### Point defects in crystals that contain carbon: maximum shift of a host atom, outward shift of the neighbours and defect formation energy

Here we look at 6 point defects in crystals that contain carbon. Their maximum shift of a host atom, outward shift of the neighbours and defect formation energy were calculated with r2SCAN in the unnamed plane-wave code and are given in the table.

| crystal | crystal structure | defect | max. shift of a host atom (Å) | mean outward shift of neighbours (Å) | defect formation energy (eV) |
|---|---|---|---|---|---|
| ZrHfC2 | R-3m | Hf vacancy, cell of 27 atoms | 0.134 | 0.13 | 9.78 |
| ZrTi2C3 | P-3m1 | Zr vacancy, cell of 23 atoms | 0.082 | 0.08 | 8.97 |
| TiNbCN | P-6m2 | Nb vacancy (next to 5 C), cell of 35 atoms | 0.078 | 0.04 | 4.57 |
| Hf3Nb2C5 | R-3m | Hf-on-Nb antisite, cell of 30 atoms | 0.024 | 0.02 | −0.87 |
| WSiC2 | P3m1 | Si-on-W antisite (site 2 of 3), cell of 48 atoms | 0.163 | −0.16 | −0.79 |
| CaC2 | I4/mmm | C vacancy, cell of 47 atoms | 0.364 | −0.36 | 2.96 |

The defect formation energy spans from −0.87 eV for the Hf-on-Nb antisite in Hf3Nb2C5 to 9.78 eV for the Hf vacancy in ZrHfC2. Crystals with a higher defect formation energy mostly have a larger outward shift of the neighbours as well. The C vacancy in CaC2 and the Hf-on-Nb antisite in Hf3Nb2C5 go against this. Although the C vacancy in CaC2 has the higher defect formation energy of the two, 2.96 eV against −0.87 eV, its outward shift of the neighbours is smaller, −0.36 Å against 0.02 Å. The defect energies are for neutral defects, with atoms exchanged with the pure elements.